### Table of mean nearest-neighbour distance, formation energy and density for crystals of space group P-4m2

Below you'll find 7 crystals of space group P-4m2 with their mean nearest-neighbour distance, formation energy and density. These are calculated values. The method was BLYP, run in SIESTA 5.4.2. Mean atomic mass needs no calculation here. The formula alone gives it.

```
crystal,mean atomic mass (u),mean nearest-neighbour distance (Å),formation energy (eV/atom),density (g/cm³)
Sr3CaHg2Sn2,117.7,3.5067,-0.73,5.803
SrCa3Hg2Sn2,105.8,3.4049,-0.70,5.662
ZrHfO4,55.6,2.0825,-3.65,7.760
HfGeO4,52.5,1.9845,-2.36,7.594
HfTiO4,48.4,1.9951,-3.36,7.168
ZrGeO4,38.0,1.9914,-2.34,5.423
ZrTiO4,33.8,2.0039,-3.33,4.958
```

The largest mean nearest-neighbour distance belongs to Sr3CaHg2Sn2, with 3.5067 Å. The smallest belongs to HfGeO4, with 1.9845 Å. Crystals with a higher mean atomic mass mostly have a larger mean nearest-neighbour distance as well. It is a tendency, not a strict rule. HfGeO4 and ZrTiO4 go against this. HfGeO4 has the higher mean atomic mass, 52.5 u against 33.8 u. Yet its mean nearest-neighbour distance is smaller, 1.9845 Å against 2.0039 Å.